Computed density, Poisson's ratio and shear modulus for a set of crystals of three elements

Calculated values (PET-OMAD-S+D3(BJ), UPET 0.3.1) of the density, Poisson's ratio and shear modulus for 12 crystals of three elements follow. The formula alone determines the mean atomic mass given in the table.

| crystal | structure | density (g/cm³) | mean atomic mass (u) | Poisson's ratio | shear modulus (GPa) |
|---|---|---|---|---|---|
| Bi4Te3S3 | C2/m | 7.65 | 131.5 | 0.270 | 22.8 |
| AlIn2Sb3 | C222_1 | 5.47 | 103.7 | 0.305 | 21.8 |
| AlGa2Sb3 | C222_1 | 5.30 | 88.6 | 0.285 | 27.2 |
| GaAlSb2 | I-42d | 5.07 | 85.1 | 0.281 | 28.2 |
| BiPS4 | I-4 | 4.69 | 61.4 | 0.322 | 17.7 |
| WMo2Si6 | C222 | 7.83 | 60.5 | 0.227 | 148.5 |
| LaOF | half-Heusler | 6.10 | 58.0 | 0.202 | 161.3 |
| In2BN3 | Cmc2_1 | 7.02 | 47.1 | 0.290 | 94.8 |
| BaTiO3 | cubic perovskite | 6.30 | 46.6 | 0.229 | 117.6 |
| Al3AsP2 | Imm2 | 2.92 | 36.3 | 0.292 | 39.5 |
| Al5InP6 | P3m1 | 2.91 | 36.3 | 0.297 | 39.6 |
| ZnBeS2 | Pmc2_1 | 3.57 | 34.6 | 0.282 | 45.3 |

The highest shear modulus in the table belongs to LaOF (161.3 GPa), the lowest to BiPS4 (17.7 GPa). The tendency is clear but not strict: a higher shear modulus usually means a lower Poisson's ratio. The tendency fails for In2BN3 and Bi4Te3S3. Although In2BN3 has the higher shear modulus (94.8 GPa against 22.8 GPa), its Poisson's ratio is higher (0.290 against 0.270). Averaged over the 5 crystals that contain aluminium, the shear modulus is 31.3 GPa. For the remaining crystals it is 86.9 GPa.